The table lists the gap between filled and empty levels and maximum atomic spin moment of 9 point defects in crystals that contain oxygen, as calculated with HSEsol in VASP. The crystal structures had been relaxed with LDA before these calculations.

```
crystal    crystal structure                                             defect  gap between filled and empty levels (eV)  max. spin moment of an atom (μB)
CdCu2O4             I4_1/amd                       Cd vacancy, cell of 27 atoms                                      0.77                              0.43
ScAlO3                   R-3                       Sc vacancy, cell of 39 atoms                                      0.33                              0.58
SnSiO4               P-42_1m                       Si vacancy, cell of 23 atoms                                      0.43                              0.71
Mg4CdCuO6               P2/m                                            16.7% N                                      0.28                              0.70
ZrPbBi2O6                 R3  Pb-on-Bi antisite (site 2 of 2), cell of 30 atoms                                      0.81                              0.19
Li7TaO6                   R3                                           14.3% Ni                                      0.00                              1.05
ZrGeO4                 I-4m2                         Sc-doped, cell of 30 atoms                                      0.00                              0.16
Ta2O5                   Cmmm                                             25% Zr                                      0.37                              0.29
La3YO6                  P3m1                          N-doped, cell of 30 atoms                                      1.89                              0.56
```

The gap between filled and empty levels cannot be told from the maximum atomic spin moment here, since no clear relation between the two is found.